The following table holds calculated values of the density of states near the Fermi level and work function for 9 films with (10-10) faces that contain palladium. The calculations were done with r2SCAN in VASP 6.6.1. Structural relaxation had been carried out beforehand with PBEsol.

```
crystal	crystal structure	film	DOS within 0.2 eV of the Fermi level (states/eV per atom)	work function (eV)
MgPdO2(10-10)	R-3m	5.3 Å	0.837	5.280
Pd(10-10)	hcp	14.1 Å	1.955	5.192
PdPt2Sn6(10-10)	P-3m1	3.9 Å	0.415	4.600
AgAuPd2Sn2(10-10)	P-3m1	4.0 Å	0.442	4.480
MnPdGe(10-10)	P-62m	4.1 Å	0.406	4.347
CoPdSn2(10-10)	P-3m1	13.6 Å	0.515	4.252
Y3Ga3Pd2Pt4(10-10)	–	11 Å, Pd at the surface	0.507	3.453
LaZnPd2(10-10)	P6_3/mmc	7.6 Å	0.525	3.174
LaInPd2(10-10)	P6_3/mmc	4.0 Å	0.690	3.151
```

Of all crystals listed, Pd(10-10) has the highest density of states near the Fermi level, at 1.955 states/eV per atom, and MnPdGe(10-10) the lowest, at 0.406 states/eV per atom. When the crystals are compared by density of states near the Fermi level and by work function, no clear connection between the two is found.